Films that contain zinc: calculated mean nearest-neighbour distance and surface energy

The mean nearest-neighbour distance and surface energy of 9 films that contain zinc were calculated with r2SCAN in the unnamed plane-wave code, and the results are collected in the following table.

| crystal | crystal structure | film | mean nearest-neighbour distance (Å) | surface energy (J/m²) |
|---|---|---|---|---|
| MgZn4Te5(11-20) | R3m | 6.5 Å | 2.61 | 0.34 |
| ZnBeTe2(110) | I-42d | 8.3 Å | 2.46 | 0.37 |
| Zn2CdHg2Te5(010) | Imm2 | 6.7 Å | 2.71 | 0.25 |
| ZnAlInO4(11-20) | R3m | 8.2 Å | 1.90 | 1.30 |
| Mg2ZnCdO4(010) | Amm2 | 8.0 Å | 1.92 | 3.03 |
| Zn2BeTeSe2(11-20) | P3m1 | 9.9 Å | 2.34 | 0.42 |
| ZnCdO2(11-20) | P3m1 | 10.1 Å | 1.98 | 0.81 |
| ZnS(11-20) | wurtzite | 5.8 Å | 2.27 | 0.54 |
| ZnGeN2(11-20) | R3m | 8.1 Å | 1.84 | 1.35 |

The surface energy is highest for Mg2ZnCdO4(010), at 3.03 J/m², and lowest for Zn2CdHg2Te5(010), at 0.25 J/m². The surface energy and the mean nearest-neighbour distance tend to move in opposite directions: where the surface energy is higher, the mean nearest-neighbour distance is usually smaller. Mg2ZnCdO4(010) and ZnAlInO4(11-20) go against this tendency. Mg2ZnCdO4(010) has the higher surface energy (3.03 J/m² against 1.30 J/m²), yet its mean nearest-neighbour distance is larger: 1.92 Å against 1.90 Å.